The table lists the transverse speed of sound and bulk modulus of 12 crystals that contain oxygen. All values were calculated with MACE-MPA-0 in MACE.

```
crystal         structure  transverse speed of sound (km/s)  bulk modulus (GPa)
ScTaSi2O8           I-4m2                             4.253              205.80
Hf2NbVO8             Cmm2                             3.445              190.17
ScNbO4               Cmmm                             4.232              173.23
SrCaHf2O6          P4/mmm                             3.596              167.31
MgGe2O5               P-1                             4.008              138.13
K2NbBiO6            Fm-3m                             3.929              122.14
Sr2ZnTeO6           Fm-3m                             3.227              120.06
Ca3Ti2SnO9           Amm2                             3.073               95.89
Li3Cu5O4               C2                             1.865               80.55
Na3LiAl4O8             C2                             4.069               78.30
Li3ScMo2As2O14        P-1                             3.058               66.91
Ba3GeSnB6O16           P1                             2.579               66.00
```

The highest bulk modulus belongs to ScTaSi2O8, with 205.80 GPa. The lowest bulk modulus belongs to Ba3GeSnB6O16, with 66.00 GPa. Crystals with a higher transverse speed of sound mostly have a higher bulk modulus as well. This is a trend, not a strict rule. Na3LiAl4O8 and Hf2NbVO8 go against this trend. The transverse speed of sound of Na3LiAl4O8 is higher (4.069 km/s against 3.445 km/s). But its bulk modulus is lower (78.30 GPa against 190.17 GPa). Li3ScMo2As2O14 and Li3Cu5O4 are also an exception. Li3ScMo2As2O14 has the higher transverse speed of sound (3.058 km/s against 1.865 km/s), but its bulk modulus is lower (66.91 GPa against 80.55 GPa). MgGe2O5 and Na3LiAl4O8 have almost the same transverse speed of sound, 4.008 km/s and 4.069 km/s. But their bulk modulus is clearly different: 138.13 GPa for MgGe2O5 and 78.30 GPa for Na3LiAl4O8.